Density and lattice parameter a in crystals with the Heusler structure, calculated values

Below are 9 crystals with the Heusler structure. The columns give their density and lattice parameter a. These values come from PBE calculations in the unnamed code.

```
crystal  density (g/cm³)   a (Å)
NaSrIn2            4.615  7.8824
TmLuIn2            9.044  7.4962
LuYIn2             7.877  7.4659
Zn2AuPd           11.817  6.2491
Ni2AuSn           12.050  6.2051
Ni2AgSn            9.617  6.1933
ZnCu2Ag            8.863  6.0830
LiNi2Sn            7.440  6.0091
Ni2CuSn            9.252  5.9918
```

- The density ranges from 4.615 g/cm³ to 12.050 g/cm³. The low end is NaSrIn2. The high end is Ni2AuSn.
- No clear link between the density and the lattice parameter a appears in this table.
- The series Ni2CuSn 9.252 g/cm³, Ni2AgSn 9.617 g/cm³, Ni2AuSn 12.050 g/cm³ replaces one element by the next in its group. Each step raises the density.
- Consider the 3 crystals that contain indium. On average their density is 7.179 g/cm³. The other crystals average 9.840 g/cm³.